The 12 crystals that contain beryllium in the table below were treated with SevenNet-0 in SevenNet, and their calculated density, volume per atom and formation energy are listed. Unlike the other columns, the mean atomic mass is obtained from the formula rather than from the calculations.

```
crystal     structure  mean atomic mass (u)  density (g/cm³)  volume per atom (Å³)  formation energy (eV/atom)
BeSnP2          I-42d                  47.4             3.93                 20.05                      -0.257
BeIn2P2S        P-6m2                  55.4             3.99                 23.09                      -0.064
Be7HgTe2S6       P3m1                  44.5             4.16                 17.74                      -0.652
TaBe12         I4/mmm                  22.2             4.26                  8.66                      -0.155
BePdF6            R-3                  28.7             4.31                 11.04                      -1.836
Be3CdO4          Amm2                  25.4             4.40                  9.61                      -2.128
MgBe8CdCu2      P-4m2                  28.0             4.50                 10.33                      -0.006
Zn3BeSe4         P3m1                  65.1             4.88                 22.15                      -0.706
Zn3BeTe4         P3m1                  89.4             5.34                 27.84                      -0.444
Lu2BeP2S        P-6m2                  75.5             5.35                 23.45                      -1.046
BePt2Si       Heusler                 106.8            13.68                 12.97                      -0.547
BePt2Ge       Heusler                 118.0            13.91                 14.08                      -0.329
```

A higher mean atomic mass is, on the whole, accompanied by a higher density. The comparison of BeSnP2 with Be3CdO4 runs counter to this trend. Although BeSnP2 has the higher mean atomic mass of the two (47.4 u against 25.4 u), its density is lower (3.93 g/cm³ against 4.40 g/cm³). Of BeSnP2 and Be3CdO4, the former has the heavier atoms yet is less dense. The difference lies in the volume per atom, which is 20.05 Å³ for BeSnP2 and 9.61 Å³ for Be3CdO4.